The table below lists the density, formation energy and mean nearest-neighbour distance of 9 crystals that contain aluminium, calculated with PET-MAD-S 1.6 in UPET. The mean atomic mass follows from the formula alone and is not computed.

```
crystal    structure  density (g/cm³)  formation energy (eV/atom)  mean nearest-neighbour distance (Å)  mean atomic mass (u)
ScAlN2         P-6m2              3.5                     -1.6676                                2.035                 24.99
Al2B3N5           C2              3.5                     -1.2197                                1.637                 15.64
Al7GaAs8          Pm              3.9                     -0.5942                                2.458                 53.62
AlGaIn2N4      I-42m              6.1                     -0.5775                                1.979                 47.80
Al4CuPt         Cmme              6.6                     -0.4384                                2.573                 61.09
NbAl        I4_1/amd              6.0                     -0.3273                                2.762                 59.94
AlGa6Sb7         R3m              5.3                     -0.2411                                2.659                 92.69
Mg14AlSb       P-6m2              2.3                     -0.0265                                3.116                 30.56
AlW3           Fm-3m             15.4                      0.1432                                2.725                144.63
```

Crystals with a higher formation energy tend to have a larger mean nearest-neighbour distance as well. Compare Al2B3N5 and ScAlN2: the formation energy is -1.2197 eV/atom for Al2B3N5 and -1.6676 eV/atom for ScAlN2, so Al2B3N5 has the higher formation energy. Its mean nearest-neighbour distance, however, is smaller: 1.637 Å against 2.035 Å.